### Computed bulk modulus, Debye temperature, elastic constant C44 and longitudinal speed of sound of crystals of two elements

Using PET-OMAD-S within UPET, we calculated the bulk modulus, Debye temperature, elastic constant C44 and longitudinal speed of sound of 13 crystals of two elements. The results are collected in the table.

```
crystal,bulk modulus (GPa),elastic Debye temperature (K),C44 (GPa),longitudinal speed of sound (km/s)
BaPd5 (P6/mmm),114.82,272.5,59.6,4.2
NbP (WC type),175.50,518.2,170.4,6.8
YP (rock salt),93.33,419.9,40.4,6.1
Ta3Pt (Pm-3n),225.02,302.4,75.0,4.4
CaSi2 (P4_332),65.04,277.7,20.9,5.7
LuNi2 (cubic Laves),133.23,308.1,68.1,4.3
TaV2 (cubic Laves),178.57,292.4,45.3,4.8
Ge5Sn7 (P3m1),45.59,204.1,16.6,3.6
TiIr3 (I4/mmm),298.86,428.8,216.2,5.4
AlAs (NiAs type),83.23,311.5,18.8,5.1
CsBr (CsCl type),15.41,137.4,8.0,2.4
TaAl2 (P6/mmm),138.05,349.1,70.2,5.1
LiPt (WC type),128.81,315.7,34.6,4.1
```

The highest bulk modulus in the table, 298.86 GPa, belongs to TiIr3, and the lowest, 15.41 GPa, to CsBr. Crystals with a higher bulk modulus tend to have a higher elastic constant C44.

One departure from the trend concerns TaV2 and LuNi2: the bulk modulus of TaV2 is higher (178.57 GPa versus 133.23 GPa), yet its elastic constant C44 (45.3 GPa) is lower than that of LuNi2 (68.1 GPa). Although NbP and TaV2 have nearly the same bulk modulus (175.50 GPa and 178.57 GPa), their elastic constant C44 differs clearly, at 170.4 GPa and 45.3 GPa.